# Electron affinity, band gap, surface energy and ionisation energy across a set of films with (100) faces

I ran PBEsol calculations in VASP 6.6.1 for 10 films with (100) faces, and the table gives the resulting electron affinity, band gap, surface energy and ionisation energy.

| crystal | crystal structure | film | electron affinity (eV) | band gap (eV) | surface energy (J/m²) | ionisation energy (eV) |
|---|---|---|---|---|---|---|
| AlIn2Cu3O6(100) | C2/m | 7.0 Å | 5.5 | 0.162 | 1.8 | 5.654 |
| CuBiS2(100) | Pnma | 15.4 Å | 4.2 | 0.273 | 0.4 | 4.494 |
| V2CuO6(100) | P-1 | 10.4 Å | 6.3 | 0.425 | 0.4 | 6.738 |
| LaZnSbO(100) | P4/nmm | 8.4 Å | 2.5 | 0.511 | 0.7 | 2.999 |
| CdHg4Te5(100) | I-4m2 | 9.2 Å | 4.3 | 0.695 | 0.2 | 4.962 |
| Cd3Te2Se(100) | I-4m2 | 9.0 Å | 4.1 | 1.280 | 0.3 | 5.338 |
| K2HgO2(100) | I4/mmm | 7.8 Å | 1.5 | 1.395 | 0.4 | 2.851 |
| Al2AsP(100) | Pmn2_1 | 9.8 Å | 4.0 | 1.626 | 0.8 | 5.618 |
| SrCaO4(100) | I422 | 9.7 Å | 1.4 | 2.420 | 1.0 | 3.780 |
| TaPO5(100) | P4/nmm | 16.2 Å | 5.0 | 2.623 | 1.4 | 7.667 |

Crystals with a higher ionisation energy mostly had a larger electron affinity as well. This did not hold for Al2AsP(100) compared with CuBiS2(100). With a higher ionisation energy of 5.618 eV against 4.494 eV, Al2AsP(100) still had a smaller electron affinity, 4.0 eV against 4.2 eV.